# Results for crystals of three elements: density of states near the Fermi level and Fermi velocity

My calculations with PW91 in FLEUR gave the density of states near the Fermi level and Fermi velocity of the 13 crystals of three elements shown in the table. Before these calculations, I had relaxed the crystal structures with PBEsol. I did not calculate the mean atomic mass, since it can be worked out from the chemical formula alone.

```
crystal	structure	DOS within 0.2 eV of the Fermi level (states/eV per atom)	mean Fermi velocity (×10⁵ m/s)	mean atomic mass (u)
Ni2AuPb	Heusler	0.6	5.74	130.4
Ta2AlGa	Pmmm	0.4	5.70	114.7
Cu2AgAu	P3m1	0.3	11.26	108.0
CuPd2Sb	P-6m2	0.5	6.62	99.5
WMoB	P3m1	0.4	5.74	96.9
Fe2NiPt	R-3m	0.9	3.54	91.4
TaNiH	Amm2	0.7	4.34	80.2
HfVN2	P-6m2	0.4	3.27	64.4
ZrNbSi2	Pmmm	0.6	5.16	60.1
Ti2AlCo	P4/mmm	1.2	2.54	45.4
Cu2PF	R-3m	0.3	5.80	44.3
Al2NiCu	P4/mmm	0.2	8.82	44.1
V2SiC	R-3m	1.0	2.86	35.5
```

There is a rough trend in the table. The crystals with a higher Fermi velocity usually have a lower density of states near the Fermi level. For Ni2AuPb and HfVN2, the relation is reversed. The Fermi velocity of Ni2AuPb is higher (5.74 ×10⁵ m/s against 3.27 ×10⁵ m/s), but its density of states near the Fermi level is higher (0.6 states/eV per atom against 0.4 states/eV per atom). The 4 crystals that contain copper have a mean density of states near the Fermi level of 0.3 states/eV per atom, while the others have a mean of 0.7 states/eV per atom.